Table of mean nearest-neighbour distance, density of states near the Fermi level, work function and net spin moment per atom for films with (0001) faces

For 8 films with (0001) faces, the table gives the mean nearest-neighbour distance, density of states near the Fermi level, work function and net spin moment per atom as calculated with PBEsol in VASP.

```
crystal        crystal structure                     film  mean nearest-neighbour distance (Å)  DOS within 0.2 eV of the Fermi level (states/eV per atom)  work function (eV)  net moment per atom (μB)
FeCo2(0001)                    –  12 Å, Co at the surface                               2.4528                                                      1.291                5.16                       1.9
CrWSn4(0001)                   –   10 Å, W at the surface                               2.7740                                                      0.705                4.34                       0.5
Ni2Au(0001)                    –  12 Å, Au at the surface                               2.4420                                                      1.450                5.10                       0.4
CoCu(0001)                     –   8 Å, Cu at the surface                               2.4128                                                      0.542                5.06                       0.8
FeIrRu(0001)                   –  13 Å, Fe at the surface                               2.6005                                                      1.231                4.67                       0.9
VSi2(0001)                     –   10 Å, V at the surface                               2.4689                                                      0.659                4.19                       0.2
Co(0001)                     hcp                   11.9 Å                               2.3981                                                      0.861                5.12                       1.6
CrMoSn4(0001)                  –  10 Å, Mo at the surface                               2.7697                                                      0.758                4.32                       0.5
```

Crystals with a larger work function mostly have a smaller mean nearest-neighbour distance. FeCo2(0001) and CoCu(0001) are an exception. With 5.16 eV against 5.06 eV, FeCo2(0001) has the larger work function, yet its mean nearest-neighbour distance of 2.4528 Å is larger than the 2.4128 Å of CoCu(0001). CrWSn4(0001) and VSi2(0001) are another exception: CrWSn4(0001) has the larger work function (4.34 eV against 4.19 eV), but its mean nearest-neighbour distance is larger (2.7740 Å against 2.4689 Å).